# Table of density of states near the Fermi level and defect formation energy for point defects in crystals that contain lithium

The density of states near the Fermi level and defect formation energy given here for 6 point defects in crystals that contain lithium are results of PBEsol calculations run in VASP.

| crystal | crystal structure | defect | DOS within 0.4 eV of the Fermi level (states/eV per atom) | defect formation energy (eV) |
|---|---|---|---|---|
| NaLiAu2Ge2 | Imm2 | Au vacancy, cell of 23 atoms | 0.28 | 1.296 |
| LiIn | CsCl type | N interstitial, cell of 33 atoms | 0.30 | 0.816 |
| LiGa2Ir | I4/mmm | Ir-on-Li antisite, +1.5% biaxial strain in the (001) plane, cell of 32 atoms | 0.32 | 0.364 |
| Li3Ga2 | R-3m | Ga-on-Li antisite (next to 8 Ga and 6 Li), cell of 35 atoms | 0.21 | 0.198 |
| Li3Ag | Fm-3m | H interstitial, cell of 33 atoms | 0.35 | −0.307 |
| Li2ZnPd4Sn | R-3m | Sn-on-Zn antisite, cell of 32 atoms | 0.39 | −0.445 |

Crystals with a higher defect formation energy tend to have a lower density of states near the Fermi level. The N interstitial in LiIn and the Ga-on-Li antisite in Li3Ga2 are one exception to this tendency: the N interstitial in LiIn has the higher defect formation energy (0.816 eV against 0.198 eV), yet its density of states near the Fermi level is higher (0.30 states/eV per atom against 0.21 states/eV per atom). The Au vacancy in NaLiAu2Ge2 has the highest defect formation energy in the set, 1.296 eV, while the Sn-on-Zn antisite in Li2ZnPd4Sn has the lowest defect formation energy, −0.445 eV. The defects are neutral. For their energies, atoms are taken from or given to the pure elements.